This table holds calculated values of surface energy, mean nearest-neighbour distance and work function for 9 films with (100) faces. The calculations used PBEsol and were run in GPAW.

| crystal | crystal structure | film | surface energy (J/m²) | mean nearest-neighbour distance (Å) | work function (eV) |
|---|---|---|---|---|---|
| GaSb(100) | I-4m2 | 13.6 Å | 0.52 | 2.79 | 4.35 |
| Al4CuRu(100) | P2_1/m | 8.2 Å | 1.57 | 2.45 | 4.46 |
| KZnBi(100) | P4/nmm | 4.7 Å | 0.31 | 2.94 | 2.90 |
| TaWGe4(100) | Cmmm | 9.4 Å | 2.01 | 2.62 | 4.31 |
| Hf4CuAg(100) | C2/m | 22.7 Å | 2.84 | 2.84 | 3.96 |
| Lu2InPd2(100) | P4/mbm | 7.6 Å | 1.49 | 2.79 | 3.45 |
| LaFeGe3(100) | I4mm | 4.3 Å | 1.25 | 2.55 | 4.05 |
| NiPtGe2(100) | Pmn2_1 | 5.4 Å | 1.51 | 2.37 | 4.65 |
| Al5Ag(100) | C2/m | 14.0 Å | 0.97 | 2.82 | 4.10 |

Of all entries, NiPtGe2(100) has the largest work function, 4.65 eV, and KZnBi(100) the smallest, 2.90 eV. As the mean nearest-neighbour distance grows, the work function tends to fall, though not in every case.

GaSb(100) and LaFeGe3(100) go against this tendency. GaSb(100) has the larger mean nearest-neighbour distance (2.79 Å against 2.55 Å), yet its work function, 4.35 eV, is larger than that of LaFeGe3(100), 4.05 eV. Averaged over the 3 crystals that contain germanium, the work function is 4.34 eV. The remaining crystals average 3.87 eV.